Below are 11 point defects in crystals that contain zirconium with their distance to the site's neighbours and change in volume per atom. All values were calculated with PET-OMat-S in UPET.

```
crystal     crystal structure                                                               defect  mean distance to neighbours (Å)  change in volume (%)
CaZrTa2O8                  C2                                           Mo-doped, cell of 24 atoms                             1.91                  -0.2
ZrHfTi2O8                  Pm                                           Sb-doped, cell of 24 atoms                             2.06                   1.8
ZrTi3N4                  Cmmm                                            V-doped, cell of 32 atoms                             2.15                  -1.9
Zr3Ti4N7                 Immm                                                             12.5% Sn                             2.21                   2.2
Zr2N                   rutile                                                             6.25% Nb                             2.22                  -1.0
ZrN                    I4/mmm  W-doped, −0.75% biaxial strain in the (001) plane, cell of 32 atoms                             2.27                  -0.6
ZrIr2MoSi2             Pmn2_1                                           Ni-doped, cell of 24 atoms                             2.42                  -1.0
SrZrGa4Pd4               P4mm                                           Pt-doped, cell of 30 atoms                             2.58                   0.0
Zr3Ti2Si3            P6_3/mcm                                            W-doped, cell of 32 atoms                             3.07                  -1.7
Zr5Ga2C3                 R-3m                                           Zn-doped, cell of 30 atoms                             3.17                   0.0
Zr3Hf2Al                  R32                                           Sc-doped, cell of 24 atoms                             3.19                   0.3
```

As far as this table goes, knowing the distance to the site's neighbours of a crystal tells you little about its change in volume per atom. Sc-doped Zr3Hf2Al has the largest distance to the site's neighbours in the table, at 3.19 Å, and Mo-doped CaZrTa2O8 the smallest, at 1.91 Å.